## Table of mean nearest-neighbour distance, electron affinity and ionisation energy: films that contain sulfur

For 20 films that contain sulfur we have calculated the mean nearest-neighbour distance, electron affinity and ionisation energy with PBEsol, and the runs were done in GPAW. The results are tabulated below.

```
crystal           crystal structure    film  mean nearest-neighbour distance (Å)  electron affinity (eV)  ionisation energy (eV)
BaCu2S2(100)                 I4/mmm   5.8 Å                                 2.42                   3.571                   3.595
CsLuS2(11-20)                  R-3m   5.9 Å                                 2.80                   2.142                   3.892
Sn2Pb3S5(010)                  C2/m   5.8 Å                                 2.60                   3.003                   4.313
Ge3TeSeS(11-20)                P3m1   6.0 Å                                 2.48                   4.199                   4.665
TlBiS2(11-20)                  R-3m   8.2 Å                                 2.69                   3.384                   4.734
CaS(001)                  rock salt   8.5 Å                                 2.79                   2.451                   4.841
Na4ZnCdS4(001)                 I222   5.4 Å                                 2.57                   2.614                   4.850
RhSbS(001)                    P2_13   9.0 Å                                 2.39                   4.758                   4.873
Sn2PbSe2S(10-10)              P-3m1   7.3 Å                                 2.74                   4.470                   4.915
CuAsS(010)                     Pnma   3.8 Å                                 2.21                   4.996                   5.043
Al2CS(11-20)                   P3m1   3.4 Å                                 1.96                   3.519                   5.335
Ga2SeS(100)                  Pmn2_1   7.5 Å                                 2.35                   4.450                   5.728
Ag2S(010)                      Cmcm   3.5 Å                                 2.37                   3.685                   5.795
Li2Ga2Se3S(010)                  Cm   5.9 Å                                 2.35                   4.273                   5.803
ZnCdSeS(11-20)                  R3m   8.1 Å                                 2.36                   4.110                   5.873
LiInS2(11-20)                   R3m   5.6 Å                                 2.43                   3.718                   5.885
GaInS3(010)                      Cc  13.3 Å                                 2.30                   4.466                   5.978
MgZn4S5(100)                    I-4  12.8 Å                                 2.26                   4.423                   6.055
MgZn2S3(11-20)                 P3m1   7.7 Å                                 2.29                   3.469                   6.147
AlInS3(11-20)                   R3c   9.4 Å                                 2.34                   4.820                   6.174
```

By and large, the mean nearest-neighbour distance falls as the ionisation energy rises. Crystals whose ionisation energy is higher tend to have a mean nearest-neighbour distance that is smaller. Compare Sn2PbSe2S(10-10) and BaCu2S2(100). Although Sn2PbSe2S(10-10) has the higher ionisation energy (4.915 eV, with 3.595 eV for BaCu2S2(100)), its mean nearest-neighbour distance is larger, at 2.74 Å against 2.42 Å.